Calculations with MACE-MPA-0 in MACE provided the maximum zone-centre phonon frequency without LO shift and volume per atom of 10 crystals of space group Pmm2, which are presented in the following table.

| crystal | max. phonon at Γ, no LO shift (cm⁻¹) | volume per atom (Å³) |
|---|---|---|
| Co6NiRu | 268 | 11.324 |
| Hf3TiSe8 | 278 | 30.413 |
| LiLaSn2O6 | 723 | 13.620 |
| ZrCu6W | 206 | 13.620 |
| CuAgSn2 | 159 | 21.777 |
| AlBSbAs | 414 | 20.407 |
| TaCrN2 | 479 | 9.691 |
| Zn3Ni3Pb2 | 206 | 17.277 |
| MnFe2Co4Ni5 | 249 | 11.258 |
| CaZr2PbO6 | 713 | 15.046 |

Hf3TiSe8 shows the largest volume per atom in the set, 30.413 Å³, while the smallest volume per atom, 9.691 Å³, is found for TaCrN2. Within this set, the maximum zone-centre phonon frequency without LO shift offers no reliable guide to the volume per atom.